We calculate the band gaps of 13 crystals that contain zinc with LDA, running GPAW, and collect the results in this table. We take the crystal structures from relaxations carried out with r2SCAN+D3(BJ). The mean atomic mass does not come from the calculations. It follows directly from the formula.

```
crystal	structure	mean atomic mass (u)	band gap (eV)
ZnH6C2	P2_1/c	10.6	4.163
ZnCdH4O4	P2/m	24.6	1.849
ZnPS3	C2/m	38.5	1.839
MgZnCl4	P-4m2	38.6	3.860
ZnSnO2	P2_1/m	54.0	0.886
ZnSn2O3	P4/nmm	58.5	0.000
ZnCdSn2O4	Imm2	59.9	0.786
Zn3SiSe	P3m1	60.6	0.000
ZnSn5O6	Pm	62.9	0.609
ZnSn7O8	Pmm2	64.0	0.634
ZnTeCl	Pmma	76.1	0.000
ZnTe	R-3m	96.5	0.760
ZnHgSe2	C2/m	106.0	0.000
```

A larger band gap generally goes with a lower mean atomic mass in this table. The tendency does not hold for ZnTe and ZnSn2O3. Although ZnTe has a larger band gap (0.760 eV, against 0.000 eV for ZnSn2O3), its mean atomic mass of 96.5 u is higher than the 58.5 u of ZnSn2O3.

Measured band gaps are usually larger than those that LDA gives.